Crystals that contain indium: elastic constant C12, minimum direct gap and Young's modulus

The values below are calculated with vdW-DF-cx in SIESTA 5.4.2 and cover the elastic constant C12, minimum direct gap and Young's modulus of 8 crystals that contain indium. The results do not reveal which of these crystals can be produced. Several of them remain purely theoretical.

```
crystal      structure  C12 (GPa)  minimum direct gap (eV)  Young's modulus (GPa)
InB3N4           P-43m     180.46                    3.390                 379.54
ScInN2            R-3m     106.73                    2.326                 275.84
Sc2GaInS6           R3      72.87                    1.672                  73.56
Sc2GaInSe6          R3      58.39                    1.059                  59.62
Sc2AlInN4       P4/mmm      68.09                    0.830                 333.31
Ga3InTe2Se2       P3m1      22.90                    0.347                  36.63
GaInSe2            R3m      22.87                    0.314                  43.63
GaInTe2          P-6m2      23.09                    0.288                  41.92
```

A higher elastic constant C12 largely goes together with a larger minimum direct gap, though not for every pair of crystals. Sc2AlInN4 departs from this trend: its elastic constant C12 is higher than that of Sc2GaInSe6 (68.09 GPa against 58.39 GPa), yet its minimum direct gap is smaller (0.830 eV against 1.059 eV). The 5 crystals that contain gallium have a mean elastic constant C12 of 40.02 GPa, and the others one of 118.43 GPa.